The table below lists mean nearest-neighbour distance, density and formation energy for 19 crystals of space group R3m, calculated with PBEsol in VASP 6.6.1. The column for mean atomic mass is obtained from the formula of each crystal and not from the calculations.

```
crystal      mean atomic mass (u)  mean nearest-neighbour distance (Å)  density (g/cm³)  formation energy (eV/atom)
KLaAsCl                     72.09                                 3.05             3.85                     -1.4898
InAu2Sn2Pb                 158.90                                 2.86            10.51                     -0.1518
HgSnTeS                    119.74                                 2.72             5.97                     -0.0745
ZrHf2V2Se10                 89.32                                 2.69             7.03                     -0.7554
In5SbAs4                    99.55                                 2.65             5.61                     -0.1551
GaAuTe2                    130.47                                 2.65             7.19                     -0.1266
TiCuRu2                     78.39                                 2.63             9.55                      0.1160
Mg2ZnNiSn2                  68.35                                 2.61             5.74                     -0.2356
GaSb3As3P                   86.34                                 2.58             4.73                      0.0969
ZrSiGe2                     66.14                                 2.46             4.53                      0.2679
Ti2AlNi2Sb                  60.31                                 2.44             6.28                     -0.6003
ScGaIn2N4                   50.04                                 2.24             7.27                     -0.4604
YSc2Al2N5                   30.28                                 2.18             4.72                     -1.6249
Y4GaN5                      49.54                                 2.16             4.96                     -1.2821
HfSi3Ge2C2                  54.00                                 2.14             6.07                      0.0960
Al2Ga3Bi2N3                 72.31                                 2.10             6.97                     -0.2094
MgZnCd2O4                   47.31                                 2.02             5.63                     -1.5082
ScFeO3                      29.76                                 1.90             4.63                     -2.1039
B8As3PN4                    24.89                                 1.70             4.38                     -0.0341
```

A larger mean nearest-neighbour distance mostly goes together with a higher mean atomic mass in this table. An exception is found in KLaAsCl and In5SbAs4: the mean nearest-neighbour distance of KLaAsCl is larger (3.05 Å against 2.65 Å), but its mean atomic mass of 72.09 u is lower than the 99.55 u of In5SbAs4. Of all entries, KLaAsCl has the largest mean nearest-neighbour distance (3.05 Å) and B8As3PN4 the smallest (1.70 Å).